## Crystals of space group I4/mmm: density, formation energy and mean nearest-neighbour distance

Below you'll find the density, formation energy and mean nearest-neighbour distance of 19 crystals of space group I4/mmm. Everything was calculated in MACE 0.3.16 at the MACE-MPA-0 level. The mean atomic mass follows directly from the chemical formula, so no calculation was needed for it.

| crystal | density (g/cm³) | formation energy (eV/atom) | mean nearest-neighbour distance (Å) | mean atomic mass (u) |
|---|---|---|---|---|
| Zr2Cu | 6.96 | -0.1420 | 2.8742 | 82 |
| Zr2MoN3 | 7.59 | -1.2541 | 2.2252 | 53 |
| Ga2InC2 | 6.73 | 0.8694 | 2.2257 | 56 |
| HfGe3O8 | 7.43 | -1.7885 | 2.1058 | 44 |
| TaNi2 | 12.34 | -0.3306 | 2.6010 | 99 |
| Hf4NbN5 | 12.61 | -1.6609 | 2.2257 | 88 |
| LuMn2Si2 | 7.45 | -0.6583 | 2.4766 | 68 |
| Sc2In2As3N | 5.80 | -0.5079 | 2.4672 | 70 |
| YCo2Ge2 | 7.32 | -0.6184 | 2.4900 | 70 |
| YPt2Si2 | 10.30 | -1.0386 | 2.5513 | 107 |
| Zr3TiO8 | 5.68 | -3.2939 | 2.1707 | 37 |
| LuPd2Si2 | 8.84 | -0.9062 | 2.5146 | 89 |
| HfMn4Al8 | 5.45 | -0.3508 | 2.5698 | 47 |
| Zr2Ag | 7.48 | -0.1080 | 3.0507 | 97 |
| HfTi3N4 | 7.70 | -1.7746 | 2.1586 | 47 |
| CaCo2Ge2 | 6.16 | -0.4727 | 2.4937 | 61 |
| SrCo2P2 | 5.30 | -0.8553 | 2.4152 | 53 |
| CaC2 | 2.17 | -0.0779 | 1.6992 | 21 |
| KNi2Se2 | 5.27 | -0.5227 | 2.5657 | 63 |

There's a general trend here: the higher the mean atomic mass, the larger the mean nearest-neighbour distance, more or less. Hf4NbN5 and HfMn4Al8 don't follow the trend. The mean atomic mass of Hf4NbN5 is 88 u, that of HfMn4Al8 47 u, yet Hf4NbN5 has the smaller mean nearest-neighbour distance: 2.2257 Å against 2.5698 Å.